## Debye temperature, Young's modulus and volume per atom of crystals of space group Amm2

For 7 crystals of space group Amm2, the Debye temperature, Young's modulus and volume per atom were calculated with PET-OMAD-S using UPET and are given below. No calculation is involved in the mean atomic mass, which is given by the formula of each crystal.

```
crystal      mean atomic mass (u)  elastic Debye temperature (K)  Young's modulus (GPa)  volume per atom (Å³)
Al4Sb3P                        63                          299.9                  73.47                  26.7
TiTaAl4                        56                          465.2                 184.33                  15.6
Sc3ZrB2C4                      30                          618.9                 194.33                  11.5
Sc3Ta3Ga2N2                    85                          384.1                 194.57                  15.1
VWSi3Ge                        65                          586.6                 347.41                  13.4
TaW3N4                         99                          458.5                 376.50                  10.2
TaNb2V3N6                      50                          709.1                 455.81                   9.4
```

Values of Debye temperature extend from 299.9 K, calculated for Al4Sb3P, up to 709.1 K, calculated for TaNb2V3N6. As a rule, crystals whose volume per atom is larger have a lower Debye temperature. An exception is formed by VWSi3Ge and TaW3N4: VWSi3Ge has the larger volume per atom (13.4 Å³ against 10.2 Å³), yet its Debye temperature is higher (586.6 K against 458.5 K). Whether each of these crystals can actually be made is not established by such calculations. Some of them are known only on paper.